Point defects in crystals that contain zirconium: density of states near the Fermi level, change in volume per atom and distance to the site's neighbours

Calculated density of states near the Fermi level, change in volume per atom and distance to the site's neighbours for 6 point defects in crystals that contain zirconium are given in the table. The calculations used HSEsol as implemented in the unnamed plane-wave code.

```
crystal	crystal structure	defect	DOS within 0.4 eV of the Fermi level (states/eV per atom)	change in volume (%)	mean distance to neighbours (Å)
ScZr3Co8	R3m	Ti-doped, cell of 48 atoms	0.8	-0.4	2.775
Zr5Si3	P6_3/mcm	Sb-doped, cell of 48 atoms	0.4	0.9	2.970
ZrHf2C2	R-3m	B-doped, cell of 35 atoms	0.4	0.8	2.341
ZrAl2Ga	I4/mmm	Sn-doped, cell of 36 atoms	0.2	1.0	2.957
Zr5C3N2	R-3m	Mo-doped, cell of 30 atoms	0.2	-1.4	2.279
ZrB2	P6/mmm	W-doped, cell of 24 atoms	0.1	-2.3	2.477
```

On the whole, the change in volume per atom follows the distance to the site's neighbours: where the distance to the site's neighbours is larger, the change in volume per atom is usually larger too. Compare Ti-doped ScZr3Co8 with B-doped ZrHf2C2. The distance to the site's neighbours is 2.775 Å for Ti-doped ScZr3Co8 and 2.341 Å for B-doped ZrHf2C2, so it is larger for Ti-doped ScZr3Co8, yet the change in volume per atom of Ti-doped ScZr3Co8, -0.4 %, is smaller than the 0.8 % of B-doped ZrHf2C2. The distance to the site's neighbours ranges from 2.279 Å for Mo-doped Zr5C3N2 to 2.970 Å for Sb-doped Zr5Si3.